We report here the maximum gap near the Fermi level and change in volume per atom of 19 tungsten-doped crystals, as calculated at the PBEsol level in the unnamed code.

\begin{tabular}{lrrrr}
\hline
crystal & crystal structure & defect & max. gap near the Fermi level (eV) & change in volume (\%) \\
\hline
YVO4 & I4\_1/a & W-doped, cell of 24 atoms & 2.84 & 1.140 \\
TaNbN2 & Cm & W-doped, cell of 32 atoms & 0.46 & -0.414 \\
ZnTe & zinc blende & W-doped, cell of 32 atoms & 1.09 & 0.301 \\
MgTaNbO6 & P-42\_1m & W-doped, cell of 36 atoms & 2.25 & -0.111 \\
TaNbO5 & Amm2 & W-doped, +2.4\% biaxial strain in the (001) plane, cell of 28 atoms & 1.54 & -0.259 \\
GaCuSe2 & I-42d & W-doped, cell of 40 atoms & 0.22 & 2.015 \\
ZrVF6 & Fm-3m & W-doped, cell of 32 atoms & 0.43 & 1.706 \\
ZnS & wurtzite & W-doped, cell of 36 atoms & 2.00 & 0.509 \\
ZrSiO4 & I4\_1/amd & W-doped, cell of 48 atoms & 3.04 & -0.547 \\
Ta2O5 & Cmmm & W-doped, cell of 28 atoms & 1.94 & -0.622 \\
CaV2O6 & C2/m & W-doped, cell of 27 atoms & 2.88 & -0.643 \\
AgMo2BiO8 & I-4 & W-doped, cell of 24 atoms & 2.02 & 0.245 \\
CdSiP2 & I-42d & W-doped, cell of 32 atoms & 0.53 & -1.113 \\
MoPbO4 & I4\_1/a & W-doped, cell of 24 atoms & 2.60 & 0.179 \\
CaF2 & fluorite & W-doped, cell of 24 atoms & 4.51 & 1.629 \\
ScVO4 & I4\_1/amd & W-doped, cell of 36 atoms & 2.75 & 1.788 \\
CuInS2 & I-42d & W-doped, cell of 40 atoms & 0.29 & -0.921 \\
LiNbO2 & P6\_3/mmc & W-doped, cell of 32 atoms & 1.52 & -0.462 \\
HfSiO4 & I4\_1/amd & W-doped, cell of 48 atoms & 3.19 & 2.197 \\
\hline
\end{tabular}

The maximum gap near the Fermi level gives no useful indication of the change in volume per atom for the crystals listed here. W-doped YVO4 and W-doped CaV2O6 are almost indistinguishable in maximum gap near the Fermi level (2.84 eV against 2.88 eV), yet their change in volume per atom differs substantially, being 1.140 % for W-doped YVO4 and -0.643 % for W-doped CaV2O6.